Density and mean nearest-neighbour distance across a set of crystals of two elements

In VASP 6.6.1, with OFR2, the density and mean nearest-neighbour distance were calculated for 8 crystals of two elements, and the table reports the results. Unlike the other columns, the mean atomic mass comes from the formula rather than from the calculations.

```
crystal     structure  density (g/cm³)  mean atomic mass (u)  mean nearest-neighbour distance (Å)
AlPt7           Fm-3m             19.4                   174                                 2.76
Au5Sn             R32             17.0                   184                                 2.91
AlRh7           Fm-3m             11.5                    93                                 2.67
Nb7Mo          I4/mmm              8.9                    93                                 2.81
FeSn           P6/mmm              8.3                    87                                 2.64
Zr2Si           P-62m              6.0                    70                                 2.77
Zn2Si    antifluorite              5.4                    53                                 2.52
CuS            P6_3mc              4.7                    48                                 2.22
```

Crystals with a larger mean nearest-neighbour distance mostly have a higher mean atomic mass as well. The tendency does not hold for Zr2Si and AlRh7. Of the two, Zr2Si has the larger mean nearest-neighbour distance (2.77 Å against 2.67 Å), while its mean atomic mass is lower: 70 u against 93 u. With a mean nearest-neighbour distance of 2.76 Å for AlPt7 and 2.77 Å for Zr2Si, the two are almost alike in this respect, while their mean atomic masses of 174 u and 70 u differ clearly.